For 16 crystals that contain tin, the elastic constant C12 and shear modulus listed in the table are results of calculations carried out with SevenNet at the SevenNet-l3i5 level. Unlike the other entries, the mean atomic mass is taken from the formula rather than from the calculations.

```
crystal,structure,C12 (GPa),shear modulus (GPa),mean atomic mass (u)
SiSn2Pb,R3m,33,12.0,118
GeSnPb2,P3m1,34,5.4,151
Si7Sn9,P3m1,38,18.2,79
SiSn,P3m1,40,21.9,73
InRuSn4,I4/mcm,43,12.8,115
ZnCdNiSn,P3m1,46,15.3,89
Zr2SnPbO6,P4/mmm,83,68.2,60
CaSn2PbO6,P4/mmm,84,77.7,58
BaSn2PbO6,P4/mmm,85,83.8,68
SnSiO4,F-43m,91,21.0,35
Ge3Sn3N8,P-6,92,51.6,49
Hf3Mo3Sn2,R32,112,46.0,133
MgNi2Sn,Heusler,112,22.0,65
Ti2GeSnO6,Fm-3m,122,87.4,38
MgZn3SnO6,R3m,129,42.8,40
Zn4SiSnO8,F-43m,141,38.9,38
```

The elastic constant C12 spans the range from 33 GPa for SiSn2Pb to 141 GPa for Zn4SiSnO8. The data suggest that the mean atomic mass is generally lower in crystals whose elastic constant C12 is higher. One pair that goes against it is Hf3Mo3Sn2 and Zr2SnPbO6. Although Hf3Mo3Sn2 has the higher elastic constant C12, 112 GPa compared with 83 GPa, its mean atomic mass of 133 u is higher than the 60 u of Zr2SnPbO6. Averaged over the 7 crystals that contain oxygen, the elastic constant C12 is 105 GPa, while the other crystals average 61 GPa.